We calculated the volume per atom and formation energy of 12 crystals of two elements at the optB88-vdW level with VASP. The values are listed in the table below. The mean atomic mass is fixed by the chemical formula and is therefore not a result of the calculations.

| crystal | structure | volume per atom (Å³) | formation energy (eV/atom) | mean atomic mass (u) |
|---|---|---|---|---|
| GaIr | CsCl type | 14.312 | -0.350 | 131.0 |
| TaPd3 | P6_3/mmc | 15.547 | -0.444 | 125.1 |
| Zr5Se4 | I4/m | 22.193 | -1.171 | 85.8 |
| ZrSe2 | fluorite | 23.978 | -1.079 | 83.1 |
| Mg2Pt | antifluorite | 20.331 | -0.732 | 81.2 |
| LaN | P6_3/mmc | 21.471 | -1.497 | 76.5 |
| NiSe | NiAs type | 15.640 | -0.254 | 68.8 |
| Ni2Ge | P-62m | 12.286 | -0.263 | 63.3 |
| V7Cu | I4/mmm | 13.123 | 0.043 | 52.5 |
| Sc3Cu | Cu3Au type | 19.965 | 0.011 | 49.6 |
| MgB | P6_3/mmc | 13.332 | 0.201 | 17.6 |
| NaB | P6_3/mmc | 14.937 | 0.025 | 16.9 |

The formation energy and the mean atomic mass are inversely correlated in this set: a higher formation energy is mostly accompanied by a lower mean atomic mass. GaIr and LaN provide a counterexample. The formation energy of GaIr is higher (-0.350 eV/atom against -1.497 eV/atom), but the mean atomic mass of GaIr is higher (131.0 u against 76.5 u). The values of formation energy span the interval between -1.497 eV/atom, for LaN, and 0.201 eV/atom, for MgB.